### Films with (111) faces: work function and density of states near the Fermi level

I calculated the work function and density of states near the Fermi level for 8 films with (111) faces with LDA, using Quantum ESPRESSO 7.5, and list the results below. I took the structures from an earlier relaxation at the PBEsol level.

```
crystal        crystal structure                     film  work function (eV)  DOS within 0.2 eV of the Fermi level (states/eV per atom)
Au(111)                        –  12 Å, Au at the surface               5.590                                                       0.30
Au2Rh3(111)                    –  11 Å, Au at the surface               5.571                                                       1.15
Cu(111)                      fcc                   10.3 Å               5.214                                                       0.31
ZrHfIr6(111)                   –   9 Å, Zr at the surface               5.093                                                       1.09
NiSi2(111)              fluorite                    9.3 Å               4.704                                                       0.33
Al2Au(111)          antifluorite                   13.9 Å               4.483                                                       0.44
Sc3In(111)                     –   8 Å, In at the surface               3.956                                                       1.68
Sc9InCd2(111)                  –   8 Å, Cd at the surface               3.953                                                       1.72
```

As a rule, a larger work function goes with a lower density of states near the Fermi level here, with some exceptions. Au2Rh3(111) and NiSi2(111) go against this: Au2Rh3(111) has the larger work function of the two (5.571 eV against 4.704 eV), yet its density of states near the Fermi level is higher (1.15 states/eV per atom against 0.33 states/eV per atom). Au(111) and Au2Rh3(111) have nearly the same work function (5.590 eV and 5.571 eV) but clearly different density of states near the Fermi level (0.30 states/eV per atom and 1.15 states/eV per atom).